Crystals that contain strontium and their maximum atomic spin moments

The table holds 14 crystals that contain strontium. It lists their maximum atomic spin moments. SIESTA was used to compute these with AM05. All structures had been relaxed with PBEsol before this step. Unlike the other values, the mean atomic mass is not computed. It comes from the formula alone.

```
crystal	max. spin moment of an atom (μB)	mean atomic mass (u)
SrCaRu2O6 (Amm2)	0.0	42.6
Sr2VO4 (I4/mmm)	0.7	41.5
Sr2HfMnO6 (P4/mmm)	2.6	50.5
SrMnF6 (R-3m)	2.6	32.1
BaSrMn2F12 (R-3m)	2.6	35.2
Sr2HgOsO6 (Fm-3m)	1.2	66.2
Sr2CdOsO6 (Fm-3m)	1.2	57.4
Sr2ZrRuO6 (I4/m)	1.3	46.4
SrRuO3 (I4/mcm)	0.9	47.3
Sr2MnBiO6 (Fm-3m)	2.8	53.5
BaSrRu2O6 (Imm2)	0.8	52.3
Sr2CrAgO4 (P4/mmm)	3.2	49.9
Sr2RuBiO6 (Fm-3m)	1.9	58.1
Sr2HfMnO6 (I4/m)	2.6	50.5
```

There is no clear trend of the maximum atomic spin moment with the mean atomic mass in this table. Among the crystals here, 5 contain manganese. For these, the maximum atomic spin moment averages 2.6 μB. For all others it averages 1.2 μB.